The table we put together listed the density, formation energy and mean nearest-neighbour distance of 11 crystals of space group P6_3/mmc, all calculated with SevenNet-0 in SevenNet.

```
crystal	density (g/cm³)	formation energy (eV/atom)	mean nearest-neighbour distance (Å)
Nb2InC	8.03	-0.46	2.41
Nb2GaC	7.51	-0.55	2.36
Nb2AlC	6.31	-0.56	2.36
AlInCd2O5	5.85	-1.47	2.13
ScTlS2	5.55	-1.39	2.76
YN	4.92	-1.65	2.33
Sc2Zn2O5	4.38	-2.56	2.02
Ti3Al	4.26	-0.33	2.82
CrSi	3.78	0.39	2.37
LiCuS	3.78	-0.68	2.43
Mg2Ge	3.41	-0.16	2.84
```

- Looking down the mean nearest-neighbour distance column, Mg2Ge came out on top with 2.84 Å, while Sc2Zn2O5 was at the other end with 2.02 Å.
- On the whole, mean nearest-neighbour distance and formation energy moved together here. Where the mean nearest-neighbour distance was larger, the formation energy was mostly higher.
- Take ScTlS2 and Nb2GaC. ScTlS2 had a larger mean nearest-neighbour distance (2.76 Å vs. 2.36 Å) but a lower formation energy (−1.39 eV/atom vs. −0.55 eV/atom), which went against the trend.